**Effective electron mass and band gap for a set of crystals of space group C2/m**

Here we list effective electron mass and band gap for 6 crystals of space group C2/m. The calculations used rSCAN and were run in VASP 6.6.1. The structures used here come from an earlier relaxation with PBEsol. Note on mean atomic mass: it is derived from the formula alone.

| crystal | electron mass (mₑ) | mean atomic mass (u) | band gap (eV) |
|---|---|---|---|
| Rb2LuYMg8Sb8 | 0.282 | 80.17 | 0.57 |
| CrAuO2 | 0.800 | 70.24 | 1.20 |
| ZrW2O8 | 0.831 | 53.35 | 3.31 |
| CrAgO2 | 0.892 | 47.97 | 1.57 |
| NaCrO2 | 1.165 | 26.75 | 2.58 |
| KCrO2 | 1.749 | 30.77 | 2.50 |

The largest effective electron mass belongs to KCrO2 (1.749 mₑ). The smallest effective electron mass belongs to Rb2LuYMg8Sb8 (0.282 mₑ). Sorting by mean atomic mass roughly reverses the order by effective electron mass. Crystals with a higher mean atomic mass mostly have a smaller effective electron mass. The trend does not hold for KCrO2 and NaCrO2. Mean atomic mass: 30.77 u for KCrO2, 26.75 u for NaCrO2. Effective electron mass: 1.749 mₑ for KCrO2, 1.165 mₑ for NaCrO2. So KCrO2 has the higher mean atomic mass, but its effective electron mass is larger.